# Calculated density and volume per atom of crystals of space group R-3m

This entry gives the calculated density and volume per atom for 9 crystals of space group R-3m, obtained with PET-OMAD-S+D3(BJ) in UPET 0.3.1. The formula gives the mean atomic mass directly. It is not an outcome of the calculations.

```
crystal   mean atomic mass (u)  density (g/cm³)  volume per atom (Å³)
LiScS2                    29.0            2.936                16.405
YSc2InN4                  43.7            6.067                11.963
Hf3Ge3N8                  61.8            9.000                11.405
MgHfN2                    57.7            8.869                10.804
GaInN2                    53.1            8.193                10.770
Sc6GaN7                   31.3            4.894                10.604
Mg6ZnO7                   23.1            4.169                 9.194
GaAlN2                    31.2            5.964                 8.681
ZnSiN2                    30.4            6.052                 8.333
```

The density ranges from 2.936 g/cm³ for LiScS2 to 9.000 g/cm³ for Hf3Ge3N8. Crystals with a higher mean atomic mass tend to have a higher density as well, though not in every case.

One exception involves Sc6GaN7 and ZnSiN2. The mean atomic mass of Sc6GaN7 (31.3 u) exceeds that of ZnSiN2 (30.4 u), while its density (4.894 g/cm³) is lower than that of ZnSiN2 (6.052 g/cm³). Although the atoms of Sc6GaN7 are heavier, Sc6GaN7 is the less dense of the two, because its atoms take up more room: 10.604 Å³ per atom against 8.333 Å³ for ZnSiN2. The mean density is 4.632 g/cm³ for the 3 crystals that contain scandium and 7.041 g/cm³ for all other entries.